### Basal-plane Drude plasma energy and product of resistivity and mean free path of crystals that contain molybdenum

The basal-plane Drude plasma energy and product of resistivity and mean free path shown below were not measured but calculated, with PBE in VASP, for 8 crystals that contain molybdenum.

| crystal | basal-plane Drude plasma energy (eV) | resistivity × mean free path (×10⁻¹⁶ Ω m²) |
|---|---|---|
| TaWMoP3 (R3) | 4.168 | 11.33 |
| NbMo2CN2 (P3m1) | 4.210 | 13.65 |
| Ni2CuMo (P-6m2) | 5.670 | 8.20 |
| W2Mo (I4/mmm) | 7.589 | 7.80 |
| WMoSi2Ge2 (P4mm) | 2.271 | 47.43 |
| TaNbMo (I4mm) | 7.405 | 6.75 |
| HfMo2Si2 (I4/mmm) | 5.271 | 8.02 |
| MoSi2C3 (P3m1) | 2.874 | 28.94 |

The basal-plane Drude plasma energy and the product of resistivity and mean free path generally move in opposite directions here: where the basal-plane Drude plasma energy is higher, the product of resistivity and mean free path is usually smaller. An exception can be found in NbMo2CN2 and TaWMoP3. With 4.210 eV, NbMo2CN2 has a higher basal-plane Drude plasma energy than TaWMoP3 with 4.168 eV, yet its product of resistivity and mean free path (13.65 ×10⁻¹⁶ Ω m²) is larger than the product of resistivity and mean free path of TaWMoP3 (11.33 ×10⁻¹⁶ Ω m²).

If we sort the table by product of resistivity and mean free path, WMoSi2Ge2 comes out on top with 47.43 ×10⁻¹⁶ Ω m², and TaNbMo sits at the bottom with 6.75 ×10⁻¹⁶ Ω m². It can also help to split the table into groups. The 3 crystals that contain silicon have a mean product of resistivity and mean free path of 28.13 ×10⁻¹⁶ Ω m², while the rest have a mean of 9.55 ×10⁻¹⁶ Ω m².